Bulk modulus and lattice parameter b of crystals of space group Pm that contain silicon

The following values of bulk modulus and lattice parameter b were obtained by calculation for 10 crystals of space group Pm that contain silicon. All calculations used r2SCAN as implemented in the unnamed plane-wave code.

<table>
<tr><th>crystal</th><th>bulk modulus (GPa)</th><th>b (Å)</th></tr>
<tr><td>SiGe2SnO8</td><td>254.1</td><td>2.908</td></tr>
<tr><td>Si3GeSn2N8</td><td>185.0</td><td>3.085</td></tr>
<tr><td>Ni3PtSi4</td><td>183.2</td><td>3.414</td></tr>
<tr><td>Pd3PtSi4</td><td>169.0</td><td>3.515</td></tr>
<tr><td>NiPt3Si4</td><td>188.3</td><td>3.548</td></tr>
<tr><td>PdPt3Si4</td><td>183.1</td><td>3.584</td></tr>
<tr><td>Si7C</td><td>108.4</td><td>3.623</td></tr>
<tr><td>Si7Ge</td><td>93.8</td><td>3.850</td></tr>
<tr><td>Si7Sn</td><td>86.3</td><td>3.924</td></tr>
<tr><td>Si7Pb</td><td>81.6</td><td>3.938</td></tr>
</table>

The data indicate that a smaller lattice parameter b is usually found alongside a higher bulk modulus. Against the tendency, NiPt3Si4 shows a higher bulk modulus than Ni3PtSi4 (188.3 GPa against 183.2 GPa) together with a larger lattice parameter b (3.548 Å against 3.414 Å). The series Si7Ge 93.8 GPa, Si7Sn 86.3 GPa, Si7Pb 81.6 GPa replaces one element by the next heavier member of its group each time. The bulk modulus decreases at every step.